Calculated volume per atom and density of states near the Fermi level of crystals of four elements

The following volume per atom and density of states near the Fermi level of 14 crystals of four elements come from calculations I ran in VASP 6.6.1 with PBEsol.

| crystal | structure | volume per atom (Å³) | DOS within 0.2 eV of the Fermi level (states/eV per atom) |
|---|---|---|---|
| TaMoCN | P4/mmm | 10.43 | 0.6 |
| Ti2Ta2NbC5 | R3m | 10.57 | 0.3 |
| LaFe2SbO6 | R32 | 11.04 | 0.6 |
| Hf2TaNb2C5 | C2/m | 11.42 | 0.3 |
| TiNiSiGe | Pmn2_1 | 13.43 | 0.3 |
| CoNiOsSi6 | P3m1 | 13.55 | 0.4 |
| Ti2CuAuSi4 | P-4m2 | 14.18 | 0.5 |
| HfTi2MoSi4 | Pmm2 | 15.11 | 0.6 |
| Zr2TiWSi4 | Pm | 15.68 | 0.5 |
| Hf4AlGaC2 | P-6m2 | 16.08 | 0.3 |
| Si3Ge3Sn2C2 | R3m | 19.01 | 0.2 |
| CdSnSeS | P4/mmm | 23.01 | 0.2 |
| Lu4Sb2AsP | P2/m | 23.94 | 0.2 |
| Ba2ZrSnS6 | P4/mmm | 24.91 | 0.2 |

Crystals with a larger volume per atom mostly have a lower density of states near the Fermi level. The tendency does not hold for HfTi2MoSi4 and Ti2Ta2NbC5. Although HfTi2MoSi4 has the larger volume per atom, 15.11 Å³ compared with 10.57 Å³, its density of states near the Fermi level of 0.6 states/eV per atom is higher than the 0.3 states/eV per atom of Ti2Ta2NbC5. Taking only the 3 crystals that contain tin, the mean volume per atom is 22.31 Å³, compared with 14.13 Å³ for all other entries. With volume per atom values of 10.43 Å³ and 10.57 Å³, TaMoCN and Ti2Ta2NbC5 are almost equal in this respect, yet their density of states near the Fermi level differs clearly: 0.6 states/eV per atom against 0.3 states/eV per atom.